The following values of outward shift of the neighbours, defect formation energy and maximum shift of a host atom were obtained from PET-OMat-S calculations in UPET for 12 point defects in crystals that contain lead.

| crystal | crystal structure | defect | mean outward shift of neighbours (Å) | defect formation energy (eV) | max. shift of a host atom (Å) |
|---|---|---|---|---|---|
| Au2PbP2 | Cmcm | P vacancy, cell of 29 atoms | 0.04 | 1.71 | 1.8 |
| Ta6SnPb | Pm-3 | Sn vacancy, cell of 31 atoms | −0.09 | 4.16 | 0.1 |
| Pb5Se2S3 | R-3m | Se vacancy, cell of 29 atoms | −0.03 | 2.21 | 0.2 |
| GaPbBO4 | Pnma | B vacancy, cell of 27 atoms | 0.35 | 10.23 | 0.5 |
| Zn2Pb6Se5S3 | Pm | Se-on-S antisite (next to 3 Zn), cell of 32 atoms | 0.10 | −0.10 | 0.1 |
| Pb2SeS | P4/mmm | Se-on-S antisite, cell of 32 atoms | 0.05 | −0.08 | 0.1 |
| Pb3SeS2 | I4/mmm | Se vacancy, cell of 29 atoms | −0.08 | 2.10 | 0.2 |
| PbSe | I4/mmm | Se vacancy, +1% biaxial strain in the (001) plane, cell of 31 atoms | −0.03 | 2.25 | 0.0 |
| PbS | rock salt | S vacancy, cell of 53 atoms | 0.11 | 2.22 | 0.1 |
| Sn2PbSe2S | P-3m1 | Sn vacancy, cell of 23 atoms | 0.19 | 0.91 | 0.3 |
| Nb6SnPb | Pm-3 | Nb-on-Sn antisite, cell of 32 atoms | −0.04 | 0.71 | 0.0 |
| CdPbTeSe | R3m | Cd vacancy, cell of 27 atoms | 0.15 | 1.42 | 0.3 |

Of all crystals listed, the B vacancy in GaPbBO4 has the highest defect formation energy (10.23 eV), while the Se-on-S antisite in Zn2Pb6Se5S3 has the lowest (−0.10 eV). The defect formation energy and the maximum shift of a host atom show no clear relation in this table. Averaged over the 7 crystals that contain selenium, the defect formation energy is 1.24 eV. For the remaining crystals the mean is 3.81 eV.

The defects are neutral, and their energies refer to atoms exchanged with the pure elements.